Covered here: 9 point defects in crystals that contain nickel, each with its density of states near the Fermi level and maximum atomic spin moment as calculated by PBEsol in FLEUR.

| crystal | crystal structure | defect | DOS within 0.4 eV of the Fermi level (states/eV per atom) | max. spin moment of an atom (μB) |
|---|---|---|---|---|
| MnNi | CsCl type | 25% Pt | 0.784 | 3.465 |
| YNi5 | P6/mmm | 10% Fe | 1.128 | 2.464 |
| Ni | fcc | 12.5% W | 1.262 | 0.405 |
| Ni2Pd | CdI2 type | 25% Co | 1.448 | 1.830 |
| MnFe3Ni12 | P4/mmm | 8.33% Co | 0.908 | 2.893 |
| Al4Co2NiIr | P4/mmm | Pd-doped, cell of 32 atoms | 0.396 | 0.462 |
| ZrNi5 | F-43m | 20% Ag | 0.698 | 0.000 |
| FeCoNiPt | Pmmm | 12.5% Cu | 0.814 | 2.909 |
| MnFeNi6 | Fm-3m | Zn-doped, cell of 32 atoms | 0.892 | 3.001 |

Values of maximum atomic spin moment range from 0.000 μB for ZrNi5 with 20% Ag up to 3.465 μB for MnNi with 25% Pt. Comparing maximum atomic spin moment with density of states near the Fermi level across the entries reveals no clear pattern. Of the entries, 3 contain manganese. Their mean maximum atomic spin moment is 3.120 μB, against 1.345 μB for the remainder.